**The maximum atomic spin moment and maximum gap near the Fermi level of hafnium vacancies**

For 6 hafnium vacancies, the following table gives the maximum atomic spin moment and maximum gap near the Fermi level. All values were calculated with PBE, using VASP 6.6.1. All structures had first been relaxed with PBEsol, and the calculations were then done on them.

```
crystal  crystal structure                                      defect  max. spin moment of an atom (μB)  max. gap near the Fermi level (eV)
HfO2              P4_2/mnm                Hf vacancy, cell of 23 atoms                               0.6                                 3.7
HfGe2N4                R3m  Hf vacancy (6-fold site), cell of 27 atoms                               0.0                                 0.8
HfTiO4                P2_1                Hf vacancy, cell of 23 atoms                               0.7                                 2.1
ZrHf3O8               Pmm2  Hf vacancy (site 2 of 2), cell of 23 atoms                               0.4                                 4.0
HfSnO4             P-42_1m                Hf vacancy, cell of 47 atoms                               0.4                                 2.6
Hf3TiO8              P-43m                Hf vacancy, cell of 23 atoms                               0.0                                 3.5
```

There is no obvious connection here between maximum atomic spin moment and maximum gap near the Fermi level. Of all the crystals listed, the Hf vacancy in ZrHf3O8 has the largest maximum gap near the Fermi level (4.0 eV) and the Hf vacancy in HfGe2N4 the smallest (0.8 eV).